For 16 fluorine interstitials, we collect here the maximum atomic spin moment and gap between filled and empty levels as calculated with PBEsol using the unnamed plane-wave code.

| crystal | crystal structure | defect | max. spin moment of an atom (μB) | gap between filled and empty levels (eV) |
|---|---|---|---|---|
| Ge2BiSbTe5 | Cm | F interstitial, cell of 37 atoms | 0.1 | 0.000 |
| InGaZnO4 | R3m | F interstitial, cell of 29 atoms | 0.1 | 0.000 |
| ZnGeO3 | R-3 | F interstitial, cell of 41 atoms | 0.2 | 0.000 |
| Sc3AlO6 | R3 | F interstitial, cell of 41 atoms | 0.1 | 0.000 |
| NaHO | P2_1/m | F interstitial, cell of 25 atoms | 0.1 | 0.000 |
| CdSnO3 | R3c | F interstitial, cell of 41 atoms | 0.2 | 0.057 |
| LiAl10CuO16 | P2/m | F interstitial, cell of 29 atoms | 0.6 | 0.104 |
| Sc4AlInN6 | C2/m | F interstitial, cell of 49 atoms | 0.4 | 0.160 |
| Nb2O5 | Pbam | F interstitial, cell of 29 atoms | 0.4 | 0.204 |
| SiGeO4 | C2 | F interstitial, cell of 37 atoms | 0.3 | 0.414 |
| MgMn4O6 | P-1 | F interstitial, cell of 34 atoms | 3.7 | 0.426 |
| SnO2 | P4_2/mnm | F interstitial, cell of 25 atoms | 0.3 | 0.506 |
| ZnAl3GaCdO8 | R3m | F interstitial, cell of 29 atoms | 0.5 | 0.690 |
| K3Ta2NbO9 | P4/mmm | F interstitial, cell of 31 atoms | 0.5 | 1.073 |
| Ba2CaWO6 | I4/m | F interstitial, cell of 31 atoms | 0.4 | 1.088 |
| MgO | rock salt | F interstitial, cell of 55 atoms | 0.6 | 1.104 |

Broadly, crystals with a larger gap between filled and empty levels also tend to have a larger maximum atomic spin moment. Still, there are departures from the trend, such as the F interstitial in SnO2 and the F interstitial in LiAl10CuO16. Here the F interstitial in SnO2 has the larger gap between filled and empty levels, at 0.506 eV against 0.104 eV, while its maximum atomic spin moment is smaller, at 0.3 μB against 0.6 μB. We see a further exception when comparing the F interstitial in Ba2CaWO6 with the F interstitial in MgMn4O6. The gap between filled and empty levels is larger for the F interstitial in Ba2CaWO6 than for the F interstitial in MgMn4O6 (1.088 eV and 0.426 eV), whereas the maximum atomic spin moment of the F interstitial in Ba2CaWO6, 0.4 μB, is smaller than the 3.7 μB of the F interstitial in MgMn4O6.